# Formation energy, maximum atomic spin moment and volume per atom of crystals of two elements, a worked exercise

We begin with a table of 14 crystals of two elements, giving the formation energy, maximum atomic spin moment and volume per atom of each as calculated with r2SCAN in the unnamed program.

<table>
<tr><th>crystal</th><th>structure</th><th>formation energy (eV/atom)</th><th>max. spin moment of an atom (μB)</th><th>volume per atom (Å³)</th></tr>
<tr><td>Gd2O3</td><td>Ia-3</td><td>-3.7195</td><td>6.862</td><td>15.752</td></tr>
<tr><td>Gd2O3</td><td>R-3c</td><td>-3.6706</td><td>6.850</td><td>15.302</td></tr>
<tr><td>EuSn3</td><td>Cu3Au type</td><td>-0.4714</td><td>6.783</td><td>26.900</td></tr>
<tr><td>FeTe</td><td>NiAs type</td><td>0.1056</td><td>2.882</td><td>19.987</td></tr>
<tr><td>Fe7Sn4</td><td>P-6m2</td><td>0.2277</td><td>2.838</td><td>15.733</td></tr>
<tr><td>HfFe3</td><td>R-3m</td><td>0.0863</td><td>2.527</td><td>14.110</td></tr>
<tr><td>VAu4</td><td>C2/m</td><td>-0.0917</td><td>2.444</td><td>17.011</td></tr>
<tr><td>MoP2</td><td>Pa-3</td><td>0.0929</td><td>1.980</td><td>18.166</td></tr>
<tr><td>VCo</td><td>CsCl type</td><td>-0.1711</td><td>1.551</td><td>12.054</td></tr>
<tr><td>MoO2</td><td>fluorite</td><td>-1.9768</td><td>1.458</td><td>9.948</td></tr>
<tr><td>VO2</td><td>I4/m</td><td>-2.5656</td><td>0.844</td><td>11.895</td></tr>
<tr><td>LiNi8</td><td>I4/mmm</td><td>0.0361</td><td>0.742</td><td>10.551</td></tr>
<tr><td>V3Al</td><td>Pm-3n</td><td>-0.1623</td><td>0.470</td><td>13.671</td></tr>
<tr><td>NiAg</td><td>P4/mmm</td><td>0.3465</td><td>0.467</td><td>13.792</td></tr>
</table>

At one end of the range of maximum atomic spin moments stands Gd2O3 (Ia-3), with 6.862 μB. At the other end is NiAg, with 0.467 μB. As a general tendency, where the maximum atomic spin moment is larger, the volume per atom is larger too. Compare Gd2O3 (R-3c) with MoP2: Gd2O3 (R-3c) has the larger maximum atomic spin moment, 6.850 μB as against 1.980 μB, and yet its volume per atom (15.302 Å³) is smaller than that of MoP2 (18.166 Å³). A further case runs against the trend. For MoO2 the maximum atomic spin moment is 1.458 μB and for NiAg it is 0.467 μB, so MoO2 has the larger maximum atomic spin moment. Even so, the volume per atom of MoO2, 9.948 Å³, is smaller than the 13.792 Å³ of NiAg. A near match in maximum atomic spin moment between Gd2O3 (Ia-3) and EuSn3 (6.862 μB against 6.783 μB) does not carry over to the volume per atom, which is 15.752 Å³ for Gd2O3 (Ia-3) and 26.900 Å³ for EuSn3.